# Table of outward shift of the neighbours, defect formation energy and maximum shift of a host atom for point defects in crystals that contain tungsten

This table gives calculated values of the outward shift of the neighbours, defect formation energy and maximum shift of a host atom for 9 point defects in crystals that contain tungsten. All values come from MACE-MPA-0 calculations run in MACE.

| crystal | crystal structure | defect | mean outward shift of neighbours (Å) | defect formation energy (eV) | max. shift of a host atom (Å) |
|---|---|---|---|---|---|
| W2MoS6 | – | W-on-S antisite (next to 3 W), sheet, cell of 27 atoms | 0.02 | 5.14 | 0.11 |
| Ti4Al2WC3 | R3m | Ti vacancy (site 4 of 4), cell of 39 atoms | 0.05 | 4.60 | 0.05 |
| TaWMo3P5 | P3m1 | Mo-on-P antisite (site 4 of 5), cell of 30 atoms | 0.12 | 3.79 | 0.21 |
| TaW | Cmmm | W vacancy, cell of 31 atoms | 0.00 | 3.74 | 0.05 |
| TiAlWC | R3m | C vacancy, cell of 27 atoms | -0.03 | 2.08 | 0.08 |
| ZrW2 | cubic Laves | W-on-Zr antisite, cell of 24 atoms | -0.03 | 1.38 | 0.04 |
| Ta2WMoC4 | Amm2 | C vacancy (next to 2 Mo, 3 Ta and 1 W), cell of 23 atoms | 0.01 | 1.36 | 0.05 |
| ZrAl6W | C2/m | Zr-on-Al antisite (next to 8 Al, 2 W and 2 Zr), +1% biaxial strain in the (001) plane, cell of 24 atoms | 0.05 | 0.81 | 0.19 |
| Nb2WSi3C6 | P3m1 | Nb-on-W antisite, cell of 48 atoms | 0.08 | -0.84 | 0.17 |

If you compare the maximum shift of a host atom and the outward shift of the neighbours column, you will see that a larger maximum shift of a host atom mostly goes with a larger outward shift of the neighbours. The C vacancy in TiAlWC and the Ti vacancy in Ti4Al2WC3 go against this tendency. The maximum shift of a host atom is 0.08 Å for the C vacancy in TiAlWC and 0.05 Å for the Ti vacancy in Ti4Al2WC3, so it is larger for the C vacancy in TiAlWC, but the outward shift of the neighbours of the C vacancy in TiAlWC is smaller: -0.03 Å compared with 0.05 Å. All defects here carry no charge. Their energies refer to atoms exchanged with the pure elements.